This table collects calculated volume per atom, Poisson's ratio and maximum zone-centre phonon frequency without LO shift for 9 crystals that contain silicon, obtained with MACE-MPA-0 in MACE 0.3.16.

| crystal | structure | volume per atom (Å³) | Poisson's ratio | max. phonon at Γ, no LO shift (cm⁻¹) |
|---|---|---|---|---|
| Hf2SiSnO8 | Immm | 11.41 | 0.287 | 787.0 |
| NbCrSiC | R3m | 12.45 | 0.315 | 441.5 |
| HfSiS4 | I4_1/amd | 21.15 | 0.333 | 521.3 |
| WSiGe | C2/m | 14.35 | 0.218 | 366.2 |
| CoPt3Si8 | Pmmm | 15.55 | 0.408 | 343.4 |
| VCo3Ni2SiGe2 | Pm | 11.93 | 0.369 | 383.8 |
| CoNiIrSi6 | Imm2 | 13.96 | 0.378 | 381.8 |
| TiSi2GeO8 | Immm | 9.06 | 0.228 | 864.4 |
| TaSiC2 | P6_3mc | 12.47 | 0.364 | 611.2 |

The maximum zone-centre phonon frequency without LO shift ranges from 343.4 cm⁻¹ for CoPt3Si8 to 864.4 cm⁻¹ for TiSi2GeO8. Crystals with a higher maximum zone-centre phonon frequency without LO shift mostly have a smaller volume per atom.

The tendency does not hold for HfSiS4 and CoNiIrSi6. Although the maximum zone-centre phonon frequency without LO shift of HfSiS4 is higher (521.3 cm⁻¹ against 381.8 cm⁻¹), its volume per atom is larger (21.15 Å³ against 13.96 Å³). Another exception is found for TaSiC2. With 611.2 cm⁻¹, its maximum zone-centre phonon frequency without LO shift is higher than the 383.8 cm⁻¹ of VCo3Ni2SiGe2, but its volume per atom (12.47 Å³) is larger than that of VCo3Ni2SiGe2 (11.93 Å³). Grouping the crystals shows that the 3 which contain cobalt reach a mean maximum zone-centre phonon frequency without LO shift of 369.7 cm⁻¹, against 598.6 cm⁻¹ for the others.